Each row of the table is one of 14 films with (001) faces. The columns give ionisation energy, band gap and electron affinity, calculated with PBE0@PBE and the program GPAW. Before these calculations, all structures had been relaxed with r2SCAN.

| crystal | crystal structure | film | ionisation energy (eV) | band gap (eV) | electron affinity (eV) |
|---|---|---|---|---|---|
| HfO2(001) | rutile | 8.0 Å | 6.823 | 5.520 | 1.30 |
| BaBr2(001) | Pnma | 14.8 Å | 7.530 | 6.300 | 1.23 |
| KSbS2(001) | C2/c | 5.8 Å | 5.688 | 2.895 | 2.79 |
| BaCl2(001) | Pnma | 9.4 Å | 8.247 | 7.256 | 0.99 |
| Al2Si2O7(001) | C2/c | 8.8 Å | 8.391 | 7.187 | 1.20 |
| SiGeO4(001) | P-42_1m | 16.8 Å | 8.079 | 3.703 | 4.38 |
| AgCl(001) | rock salt | 16.6 Å | 7.062 | 3.248 | 3.81 |
| SiO2(001) | P4_12_12 | 7.1 Å | 9.824 | 6.341 | 3.48 |
| KHgS(001) | C2/m | 14.2 Å | 3.854 | 2.385 | 1.47 |
| NaIO4(001) | I4_1/a | 8.8 Å | 9.970 | 5.202 | 4.77 |
| MgO(001) | rock salt | 8.4 Å | 6.888 | 5.861 | 1.03 |
| LiH(001) | rock salt | 10.1 Å | 5.077 | 3.895 | 1.18 |
| TaNO(001) | P2_1/c | 5.2 Å | 7.528 | 3.814 | 3.71 |
| Ge(001) | diamond | 5.7 Å, H-capped | 5.829 | 3.455 | 2.37 |

Next we compare the band gap with the ionisation energy. Crystals with a larger band gap mostly have a higher ionisation energy as well. An example against the trend is HfO2(001) compared with SiGeO4(001). With 5.520 eV against 3.703 eV, HfO2(001) has the larger band gap. Its ionisation energy, however, is lower: 6.823 eV against 8.079 eV. Likewise, LiH(001) does not follow the tendency when set beside AgCl(001). Its band gap of 3.895 eV is larger than the 3.248 eV of AgCl(001). Its ionisation energy of 5.077 eV is nevertheless lower than the 7.062 eV of AgCl(001). For BaCl2(001) the band gap is 7.256 eV, the largest value in the table. For KHgS(001) it is 2.385 eV, the smallest value.